# Crystals of space group P4/mmm: degree of spin polarisation near the Fermi level and maximum atomic spin moment

We calculated the degree of spin polarisation near the Fermi level and maximum atomic spin moment of 8 crystals of space group P4/mmm. The method was PBE, and the program was GPAW 26.7.0. All calculations start from structures that PBEsol had already relaxed.

| crystal | degree of spin polarisation (%) | max. spin moment of an atom (μB) |
|---|---|---|
| Al2CoCu | 2 | 0.4 |
| Co6GeSnC2 | 2 | 0.4 |
| TiAlCo2 | 32 | 0.5 |
| Mn6ZnInC2 | 43 | 1.9 |
| Mn6ZnGaC2 | 43 | 2.2 |
| Mn6ZnAlC2 | 40 | 2.2 |
| TiCrN2 | 12 | 2.2 |
| Mn2ZnAl | 46 | 2.5 |

Crystals with a higher degree of spin polarisation near the Fermi level tend to have a larger maximum atomic spin moment. The trend is not strict. The trend does not hold for Mn6ZnInC2 and TiCrN2. Mn6ZnInC2 has a higher degree of spin polarisation near the Fermi level than TiCrN2 (43 % and 12 %). Its maximum atomic spin moment of 1.9 μB is still smaller than the 2.2 μB of TiCrN2. The mean maximum atomic spin moment is 0.4 μB for the 3 crystals that contain cobalt. It is 2.2 μB for all other crystals listed. Some of these crystals exist only on paper. Calculations of this kind do not show whether all of them can be made.